The table below lists the defect formation energy, outward shift of the neighbours and maximum shift of a host atom of 14 point defects in crystals that contain silicon, all calculated with PBE in GPAW 26.7.0.

```
crystal    crystal structure                                                             defect  defect formation energy (eV)  mean outward shift of neighbours (Å)  max. shift of a host atom (Å)
Co4Si3Ge                  R3  Si-on-Co antisite (next to 6 Co, 1 Ge and 6 Si), cell of 32 atoms                           3.3                                   0.0                          0.193
Si5SnC6                 P3m1                   C-on-Si antisite (site 3 of 5), cell of 48 atoms                           4.2                                  -0.2                          0.223
Si3Ge                     Cm                         Si vacancy (site 1 of 9), cell of 35 atoms                           3.6                                  -0.1                          0.427
Si7Sn5                  P3m1                         Si vacancy (site 2 of 7), cell of 35 atoms                           1.7                                  -0.4                          0.384
TiSiC2                  P3m1                  Ti-on-Si antisite (site 1 of 2), cell of 32 atoms                           0.4                                   0.1                          0.106
ZrHfSi2O8                I-4                  Hf-on-Si antisite (site 1 of 2), cell of 24 atoms                          -1.2                                   0.3                          0.278
Si3Ge5                 P-43m                                       Si vacancy, cell of 31 atoms                           2.6                                  -0.3                          0.349
Si5Ge7                    Cm                         Ge vacancy (site 2 of 7), cell of 23 atoms                           3.0                                  -0.1                          0.345
Ti4Si3Ge                Fmmm                                       Ge vacancy, cell of 31 atoms                           1.8                                  -0.1                          0.102
SiGe15                    Pm                        Ge vacancy (site 2 of 15), cell of 31 atoms                           2.1                                  -0.3                          0.288
Si3Ge2C5                P3m1                   C-on-Ge antisite (site 1 of 2), cell of 40 atoms                           2.4                                  -0.3                          0.288
Si2Ge                   C2/m                         Si vacancy (site 3 of 4), cell of 23 atoms                           2.2                                  -0.1                          0.488
Si3N4                  I-43d                                        N vacancy, cell of 27 atoms                           3.4                                  -0.1                          0.079
Si3GeO8                 Cmmm                  Ge-on-Si antisite (site 2 of 2), cell of 24 atoms                           3.0                                   0.1                          0.084
```

There is no clear trend linking defect formation energy and outward shift of the neighbours among the entries here. Of all the entries, the Hf-on-Si antisite in ZrHfSi2O8 has the lowest defect formation energy (-1.2 eV), while the C-on-Si antisite in Si5SnC6 has the highest (4.2 eV). For clarity: the defects carry no charge, and the energies assume atoms are exchanged with the pure elements.